Values of gap between filled and empty levels and maximum shift of a host atom are given for 13 point defects in crystals that contain scandium. All were calculated with PBEsol in VASP.

| crystal | crystal structure | defect | gap between filled and empty levels (eV) | max. shift of a host atom (Å) |
|---|---|---|---|---|
| Sc5Al2N7 | C2/m | N vacancy (site 2 of 4), cell of 41 atoms | 0.00 | 0.11 |
| ScAlCu2O4 | P2/m | O interstitial, cell of 33 atoms | 0.28 | 0.38 |
| RbMg4ScAs4 | P2/m | Sc interstitial, cell of 31 atoms | 0.00 | 0.30 |
| Sc2AlIn2N5 | R3m | In vacancy (site 2 of 2), cell of 39 atoms | 0.00 | 0.12 |
| Sc3Al2N5 | R-3m | N vacancy (site 3 of 3), cell of 39 atoms | 0.00 | 0.08 |
| ScInO3 | R32 | Sc-on-In antisite, cell of 40 atoms | 3.02 | 0.07 |
| YSc2In2N5 | R3m | Y-on-Sc antisite (site 2 of 2), cell of 30 atoms | 0.68 | 0.08 |
| YSc5N6 | P2/m | N vacancy (site 3 of 4), cell of 23 atoms | 0.00 | 0.11 |
| ScAl2InN4 | P2/m | Sc vacancy, cell of 31 atoms | 0.00 | 0.13 |
| ScAlMgO4 | R3m | Al-on-Sc antisite, cell of 28 atoms | 3.59 | 0.15 |
| Y2Sc3N5 | R-3m | N vacancy (site 2 of 3), cell of 29 atoms | 0.00 | 0.13 |
| ScGaN2 | R-3m | Ga vacancy, cell of 27 atoms | 0.00 | 0.15 |
| ScAl6GaN8 | C2/m | N vacancy (next to 4 Al, 1 Ga and 1 Sc), cell of 47 atoms | 0.00 | 0.22 |

In this set, the gap between filled and empty levels shows no clear dependence on the maximum shift of a host atom. For the 9 entries that contain nitrogen, the mean maximum shift of a host atom is 0.13 Å, compared with 0.23 Å for all other entries. The Sc-on-In antisite in ScInO3 has the smallest maximum shift of a host atom in the table, at 0.07 Å. The largest maximum shift of a host atom, 0.38 Å, is found for the O interstitial in ScAlCu2O4.